## Table of volume per atom, elastic constant C12 and Young's modulus for crystals that contain lithium

This table gives volume per atom, elastic constant C12 and Young's modulus for 17 crystals that contain lithium. Calculations done in SIESTA at the PBEsol level.

| crystal | volume per atom (Å³) | C12 (GPa) | Young's modulus (GPa) |
|---|---|---|---|
| RbLi2Sb (Heusler) | 24.862 | 9 | 33.09 |
| Li2MgBi (P4/mmm) | 20.956 | 19 | 66.88 |
| Li3Pb (Fm-3m) | 18.313 | 22 | 47.84 |
| LiInSe2 (I-42d) | 26.205 | 24 | 33.22 |
| SrLiN (P4_2/mmc) | 17.813 | 25 | 78.23 |
| SrLi2GeS4 (I-42m) | 20.521 | 30 | 63.23 |
| Li2InPb (Heusler) | 20.244 | 33 | 46.76 |
| LiZnP (half-Heusler) | 15.414 | 40 | 132.41 |
| Li3PO4 (I-42m) | 9.763 | 41 | 100.92 |
| LiZnSb (half-Heusler) | 20.702 | 44 | 79.73 |
| Li2TaSbO6 (R3) | 10.587 | 47 | 239.82 |
| Li3VO4 (I-42m) | 10.688 | 48 | 86.47 |
| LiAg (CsCl type) | 15.033 | 49 | 49.55 |
| LiHO (R3m) | 7.511 | 51 | 60.17 |
| Li3BiO4 (I-42m) | 12.262 | 54 | 54.36 |
| LiNbO3 (R-3) | 11.047 | 104 | 113.09 |
| LiZnC12 (P6/mmm) | 11.621 | 121 | 171.03 |

Largest value of elastic constant C12 is for LiZnC12 (121 GPa). Smallest is for RbLi2Sb (9 GPa). Trend: larger volume per atom, lower elastic constant C12. It holds for most rows, not all. Not all pairs follow. For Li3BiO4, volume per atom is 12.262 Å³ and elastic constant C12 is 54 GPa. For Li3PO4, volume per atom is 9.763 Å³ and elastic constant C12 is 41 GPa. So the larger volume per atom comes with the higher elastic constant C12 here. LiZnSb also goes against the trend when compared with SrLiN. Its volume per atom is larger (20.702 Å³ vs. 17.813 Å³). Yet its elastic constant C12 is higher (44 GPa vs. 25 GPa). Average elastic constant C12: 68 GPa over the 3 crystals that contain zinc, 40 GPa over all others.